For 11 crystals of space group Pmm2, the density and volume per atom listed here were obtained from calculations with rev-vdW-DF2, carried out in CP2K.

| crystal | density (g/cm³) | volume per atom (Å³) |
|---|---|---|
| AlGaBiSb | 5.6 | 31.731 |
| ZnHgTeSe | 6.6 | 29.781 |
| Zn2CdHgTe2Se2 | 6.0 | 29.608 |
| ZnCdTeSe | 5.4 | 29.397 |
| GaInSbP | 5.0 | 28.208 |
| TaGaCd2As4 | 6.0 | 26.891 |
| HfWMo2Se8 | 7.5 | 21.858 |
| Au6SnSb | 14.5 | 20.310 |
| Ag6SnSb | 9.4 | 19.668 |
| Cu6SnSb | 8.5 | 15.138 |
| NiRu3 | 11.5 | 13.009 |

Taken as a whole, the table shows a lower density for crystals whose volume per atom is larger. Compare ZnHgTeSe and GaInSbP: the volume per atom is larger for ZnHgTeSe (29.781 Å³ against 28.208 Å³), whereas the density of ZnHgTeSe is higher (6.6 g/cm³ against 5.0 g/cm³). This does not follow the tendency. That ZnHgTeSe is denser than GaInSbP is explained by the mean atomic mass alone. The value for ZnHgTeSe is 118 u and that for GaInSbP is 84 u, which more than compensates for the larger volume per atom of ZnHgTeSe. A further exception is found in Au6SnSb and Cu6SnSb: Au6SnSb has the larger volume per atom (20.310 Å³ against 15.138 Å³), yet its density (14.5 g/cm³) is higher than that of Cu6SnSb (8.5 g/cm³). Although Au6SnSb has the larger volume per atom, it is the denser of the two, because its atoms are heavier on average: 178 u against 78 u for Cu6SnSb. A steady rise in the volume per atom is seen as one element moves down its group: Cu6SnSb 15.138 Å³, Ag6SnSb 19.668 Å³, Au6SnSb 20.310 Å³.